**Films with (0001) faces that contain silicon: surface energy and mean nearest-neighbour distance**

The table lists the surface energy and mean nearest-neighbour distance of 10 films with (0001) faces that contain silicon, all calculated with PET-OMat-S in UPET 0.3.1.

```
crystal       crystal structure    film  surface energy (J/m²)  mean nearest-neighbour distance (Å)
TaSiGe(0001)             P3_212   8.9 Å                    1.7                                2.609
CrSi2(0001)              P6_222  10.6 Å                    1.6                                2.416
WSi2(0001)               P6_222   8.8 Å                    1.7                                2.517
Pt2Si3(0001)           P6_3/mmc   6.0 Å                    1.0                                2.429
TaSi2(0001)              P6_422   4.4 Å                    2.0                                2.554
NbSi2(0001)              P6_422  11.0 Å                    1.9                                2.570
SiO2(0001)               P3_221   9.1 Å                    2.2                                1.599
TaSi(0001)             P6_3/mmc   4.9 Å                    1.4                                2.541
VSi2(0001)               P6_422  10.6 Å                    2.0                                2.470
MoSi2(0001)              P6_222   4.4 Å                    1.9                                2.511
```

The mean nearest-neighbour distance is largest for TaSiGe(0001) at 2.609 Å and smallest for SiO2(0001) at 1.599 Å. In these data, the mean nearest-neighbour distance does not follow the surface energy in any clear way.